# Computed lattice parameter a and minimum direct gap for a set of crystals of space group P-3m1 that contain arsenic

Calculated lattice parameter a and minimum direct gap are given below for 7 crystals of space group P-3m1 that contain arsenic. All values were obtained with r2SCAN using the unnamed plane-wave code.

```
crystal   a (Å)  minimum direct gap (eV)
SrMg2As2  4.413                    2.223
SrCa2As2  4.811                    2.298
Mg3As2    4.261                    1.695
BaCd2As2  4.546                    0.720
SrCd2As2  4.477                    0.673
BaMg2As2  4.485                    2.025
MgBe2As2  3.779                    2.886
```

In terms of lattice parameter a, SrCa2As2 comes top with 4.811 Å and MgBe2As2 bottom with 3.779 Å. No clear trend links the lattice parameter a to the minimum direct gap among these crystals.